# Table of films with (010) faces that contain oxygen with mean nearest-neighbour distance and surface energy

Below are mean nearest-neighbour distance and surface energy for 11 films with (010) faces that contain oxygen. All numbers come from our own PET-OMat-S+D3(BJ) calculations in UPET.

| crystal | crystal structure | film | mean nearest-neighbour distance (Å) | surface energy (J/m²) |
|---|---|---|---|---|
| LiTaO3(010) | Cmcm | 11.3 Å | 1.89 | 2.93 |
| MgZn3O4(010) | Amm2 | 7.9 Å | 1.91 | 2.78 |
| Li2TiO3(010) | C2/c | 12.8 Å | 1.94 | 2.49 |
| TiO2(010) | Pbca | 13.9 Å | 1.87 | 1.26 |
| Y2Si2O7(010) | P2_1/c | 16.2 Å | 1.74 | 1.22 |
| SnSiO4(010) | P2_1/c | 4.6 Å | 1.77 | 1.21 |
| MgVO3(010) | Cmcm | 20.3 Å | 1.85 | 0.98 |
| MgSn2O3(010) | P2_1/m | 6.0 Å | 2.07 | 0.85 |
| TaVO5(010) | P2_1/m | 7.4 Å | 1.80 | 0.73 |
| Zn2SO(010) | Cm | 10.4 Å | 2.04 | 0.72 |
| NbVO5(010) | Cm | 3.7 Å | 1.77 | 0.64 |

Among these crystals, LiTaO3(010) shows the highest surface energy (2.93 J/m²), while NbVO5(010) shows the lowest (0.64 J/m²). Comparing the surface energy with the mean nearest-neighbour distance across the table reveals no clear pattern. Among these crystals, 3 contain vanadium. Their surface energy averages 0.78 J/m², while the rest average 1.68 J/m².